## Crystals with the hcp structure: density and lattice parameter a

For 10 crystals with the hcp structure, the density and lattice parameter a were calculated with PET-OMAD-S, using UPET 0.3.1, and are given below.

\begin{tabular}{lrr}
\hline
crystal & density (g/cm³) & a (Å) \\
\hline
Mo & 10.2 & 2.7298 \\
W & 19.0 & 2.7517 \\
Nb & 8.5 & 2.8363 \\
Ir & 22.7 & 2.7092 \\
Au & 19.3 & 2.8560 \\
Cs & 1.9 & 5.4701 \\
Fe & 9.4 & 2.4285 \\
In & 7.4 & 3.2933 \\
Cd & 8.9 & 2.9556 \\
Pt & 21.4 & 2.7179 \\
\hline
\end{tabular}

Crystals with a higher density mostly had a smaller lattice parameter a. One counterexample was Au, whose density of 19.3 g/cm³ was higher than that of Fe, at 9.4 g/cm³. Its lattice parameter a, 2.8560 Å, was nevertheless larger than the 2.4285 Å found for Fe. No crystal in the table had a lattice parameter a above that of Cs, which was 5.4701 Å, or below that of Fe, which was 2.4285 Å.